The table below lists the maximum atomic spin moment and distance to the site's neighbours of 11 point defects in crystals that contain lutetium, all calculated with PBE in VASP.

\begin{tabular}{lrrrr}
\hline
crystal & crystal structure & defect & max. spin moment of an atom (μB) & mean distance to neighbours (Å) \\
\hline
LuFe2 & cubic Laves & 12.5\% Sc & 1.8 & 2.9675 \\
Cs2LiLuCl6 & Fm-3m & Ce-doped, cell of 40 atoms & 1.0 & 2.7505 \\
LuScB2O6 & R-3 & Ti-doped, cell of 40 atoms & 0.9 & 2.1308 \\
LuBi2ClO4 & P4/mmm & 25\% Ti & 0.7 & 1.9527 \\
LuYO3 & P3m1 & 11.1\% Zr & 0.5 & 2.3012 \\
LuBO3 & R-3c & Si-doped, cell of 30 atoms & 0.2 & 1.6483 \\
RbLuSe2 & R-3m & Sb-doped, cell of 28 atoms & 0.2 & 3.0522 \\
LaLuO3 & P3m1 & Hf-doped, cell of 30 atoms & 0.2 & 2.0347 \\
LaLuTa2O8 & C2 & Hf-doped, cell of 24 atoms & 0.2 & 2.0210 \\
LaLuSO2 & P3m1 & Sr-doped, +1.5\% biaxial strain in the (0001) plane, cell of 35 atoms & 0.1 & 2.5724 \\
LuY2ScO6 & R3 & Cd-doped, cell of 40 atoms & 0.1 & 2.3636 \\
\hline
\end{tabular}

In this table the maximum atomic spin moment and the distance to the site's neighbours are not related in any clear way. Averaged over the 8 crystals that contain oxygen, the distance to the site's neighbours is 2.1281 Å. For the rest it is 2.9234 Å. The largest distance to the site's neighbours belongs to Sb-doped RbLuSe2 (3.0522 Å). The smallest distance to the site's neighbours belongs to Si-doped LuBO3 (1.6483 Å).